Formation energy and band gap of crystals that contain lithium, calculated values

I computed the formation energy and band gap for 11 crystals that contain lithium with PBEsol, using Quantum ESPRESSO, and collect the results in the following table.

```
crystal      structure  formation energy (eV/atom)  band gap (eV)
LiZn         CsCl type                      −0.124            0.0
LiCuAgTe2         C2/m                      −0.049            0.0
LiNbSO2             Cc                      −1.989            0.7
LiInFe4O8        F-43m                      −1.348            0.0
CsLiTa2O6          R3m                      −2.575            2.7
LiBiO3              R3                      −1.100            0.0
LiGaO2        P4_12_12                      −2.064            3.3
Li4TaNb3O12         R3                      −2.681            3.5
LiCdCu6         P4/mmm                       0.034            0.0
SrLi2CdH6       P4/mmm                      −0.128            0.0
SrLi4P2           R-3m                      −0.852            0.9
```

- The formation energy is highest for LiCdCu6, with 0.034 eV/atom, and lowest for Li4TaNb3O12, with −2.681 eV/atom.
- The band gap and the formation energy tend to move in opposite directions: where the band gap is larger, the formation energy is mostly lower.
- The tendency does not hold for SrLi4P2 and LiInFe4O8: although the band gap of SrLi4P2 (0.9 eV) is larger than that of LiInFe4O8 (0.0 eV), the formation energy of SrLi4P2 (−0.852 eV/atom) is higher than that of LiInFe4O8 (−1.348 eV/atom).
- The mean formation energy is −1.960 eV/atom among the 6 crystals that contain oxygen and −0.224 eV/atom among the others.

Band gaps calculated with PBEsol are usually smaller than measured ones. I cannot tell from these calculations whether every crystal here can actually be made. Some of them are known only on paper.